# Crystals of three elements: density of states near the Fermi level and volume per atom

Calculations with PBE in VASP provided the density of states near the Fermi level and volume per atom of the 7 crystals of three elements in the table. Unlike the other columns, the mean atomic mass was derived from the formula.

```
crystal   structure  DOS within 0.2 eV of the Fermi level (states/eV per atom)  mean atomic mass (u)  volume per atom (Å³)
ZnPt6Sn      P4/mmm                                                      0.727                 169.3                15.936
Au7SiGe        P3m1                                                      0.315                 164.4                17.995
In2NiAg       F-43m                                                      0.385                  99.1                18.747
Ni2RuSn     Heusler                                                      1.309                  84.3                13.887
SrZn2Ga2       Imm2                                                      0.354                  71.6                20.909
NaGa6Pd      P4/mmm                                                      0.326                  68.5                19.899
ScHgC2       P4/nmm                                                      0.412                  67.4                16.811
```

With some exceptions, the crystals with a higher density of states near the Fermi level are those with a smaller volume per atom. An exception is SrZn2Ga2: its density of states near the Fermi level is higher than that of Au7SiGe (0.354 states/eV per atom against 0.315 states/eV per atom), yet its volume per atom is larger (20.909 Å³ against 17.995 Å³). The largest volume per atom in the table is found for SrZn2Ga2, with 20.909 Å³. The smallest volume per atom is that of Ni2RuSn, with 13.887 Å³.